Calculated band gap and volume per atom across crystals that contain cadmium

The values of band gap and volume per atom in the table come from r2SCAN+rVV10 calculations in the unnamed plane-wave code on 14 crystals that contain cadmium. The mean atomic mass does not come from the calculations but follows from the formula.

```
crystal,structure,band gap (eV),volume per atom (Å³),mean atomic mass (u)
CdPbI4,P3m1,2.30,38.84,137.87
ZnCdSeS,P3m1,1.12,23.61,72.21
Cd4HgTe5,I-4,0.83,34.63,128.82
ZnCdSe2,R3m,1.17,25.31,83.93
Mg2CdHg2Te5,C222_1,1.04,34.15,120.02
Cd3Pd,Cu3Au type,0.00,18.19,110.91
MgCd2Pb3O6,Imm2,0.65,17.57,80.56
Cd2SeS,P4/nmm,0.17,21.33,83.96
MgCd3Co2O6,P31m,0.00,13.77,47.95
LiCd2P2,I4/mmm,0.00,20.73,58.74
MgCdTe2,Cm,2.00,34.02,97.98
Mn3Cd2Re3Ge4,Cmmm,0.00,17.50,103.23
Cd2Sn2PbS5,I4/mmm,0.00,23.02,82.97
CdTe,rock salt,0.00,27.62,120.00
```

Crystals with a larger volume per atom mostly have a larger band gap as well. One exception involves CdTe and MgCd2Pb3O6. The volume per atom of CdTe is larger (27.62 Å³ against 17.57 Å³), but its band gap is smaller (0.00 eV against 0.65 eV). The volume per atom barely separates Mg2CdHg2Te5 (34.15 Å³) from MgCdTe2 (34.02 Å³), yet their band gap differs clearly, at 1.04 eV and 2.00 eV.